The table lists the density and minimum optical phonon frequency of 10 crystals of space group Pm that contain oxygen, calculated with MACE-MPA-0+D3(BJ) in MACE.

```
crystal	density (g/cm³)	min. optical phonon at Γ (cm⁻¹)
LiNbAlSbO6	4.6	-131.68
Hf2TiPb3O9	9.3	-71.52
Na2C2SN2O	1.7	63.66
Rb2TaNbO6	6.6	-97.69
LaLuY2O6	7.0	76.91
Zr3TiSe2O6	5.3	-139.05
MgCdSn2O4	5.6	69.03
ZrHfPb2O6	8.8	-58.45
Zn5Hg3O8	7.8	16.83
LiScNbAlO6	3.6	70.09
```

Minimum optical phonon frequency and density do not appear to be linked in any clear way here. The minimum optical phonon frequency ranges from −139.05 cm⁻¹ for Zr3TiSe2O6 to 76.91 cm⁻¹ for LaLuY2O6. The table reports imaginary phonon frequencies as negative numbers. Where one appears, the structure is not stable in this form.